## Calculated mean nearest-neighbour distance and surface energy for films with (010) faces

We calculated mean nearest-neighbour distance and surface energy for 17 films with (010) faces. The method was PET-OMAD-S, and the program was UPET.

```
crystal          crystal structure    film  mean nearest-neighbour distance (Å)  surface energy (J/m²)
Li2RuSb2(010)                 Cmcm  21.0 Å                                 2.73                    0.2
AlGa2InS6(010)                  Cm   5.5 Å                                 2.26                    0.3
TiO2(010)                     Pbca   4.6 Å                                 1.82                    0.8
CaZnCd(010)                   Ima2  12.0 Å                                 2.79                    0.8
TiSi(010)                     Cmmm  12.6 Å                                 2.62                    1.3
ZrHfNbN3(010)                 Imm2   4.5 Å                                 2.19                    1.3
Sc6As2S(010)                  C2/m   7.4 Å                                 2.59                    1.4
Zr2Hf3N5(010)                 Immm   9.0 Å                                 2.19                    1.4
Zr2GaBi(010)                  Amm2   7.8 Å                                 2.80                    1.5
AgAu3Pd2(010)                 C2/m  12.8 Å                                 2.77                    1.5
PtIrSi2(010)                P2_1/m   3.5 Å                                 2.36                    1.6
HfTa2Nb2C5(010)                 Cm   4.5 Å                                 2.12                    1.8
ScVSiGe(010)                Pmc2_1  15.2 Å                                 2.51                    1.9
OsP2(010)                     Pnnm  14.7 Å                                 2.27                    2.0
W3MoSi8(010)                  Cmmm  11.8 Å                                 2.55                    2.5
TaNbP2(010)                   Imm2   5.0 Å                                 2.45                    2.9
WMo(010)                      Cmme   6.7 Å                                 2.66                    3.3
```

Between the surface energy and the mean nearest-neighbour distance, this table shows no clear connection. For the surface energy, Li2RuSb2(010) marks the low end of the table and WMo(010) the high end.